## Computed longitudinal speed of sound and shear modulus for a set of crystals of space group P3m1

What follows is a table of 13 crystals of space group P3m1 together with their longitudinal speed of sound and shear modulus, each value calculated with SevenNet-0 in SevenNet 0.13.0. Whether every crystal listed here can actually be made is not something these calculations reveal, and some are known only as hypothetical structures.

```
crystal     longitudinal speed of sound (km/s)  shear modulus (GPa)
TiNbWN3                                   6.25                62.53
Mg3CdO4                                   6.19                34.22
Ta2NbCN2                                  6.14               130.28
MgZnCdO3                                  6.04                51.74
MnFeCo4Ni2                                5.82                72.76
CoNiAsP                                   5.33                26.67
LiCoIrSi                                  5.11                53.60
MgNiCu                                    5.06                34.38
AlInAsP                                   4.92                26.40
MnCo9PdPt                                 4.76                50.11
Mg4TeSe3                                  4.30                15.64
AlIn2SbAs2                                3.70                16.12
ZnHg2S3                                   3.37                15.17
```

Comparing the columns shows that a higher longitudinal speed of sound mostly accompanies a higher shear modulus, even if the pattern has exceptions. One exception is LiCoIrSi compared with Mg3CdO4. Although the shear modulus of LiCoIrSi is higher, at 53.60 GPa against 34.22 GPa, its longitudinal speed of sound of 5.11 km/s is lower than the 6.19 km/s of Mg3CdO4. Likewise, MnCo9PdPt has a higher shear modulus than CoNiAsP (50.11 GPa against 26.67 GPa), and still the longitudinal speed of sound of MnCo9PdPt is lower, with 4.76 km/s compared with 5.33 km/s. The highest shear modulus in this set belongs to Ta2NbCN2 (130.28 GPa), and the lowest shear modulus belongs to ZnHg2S3 (15.17 GPa).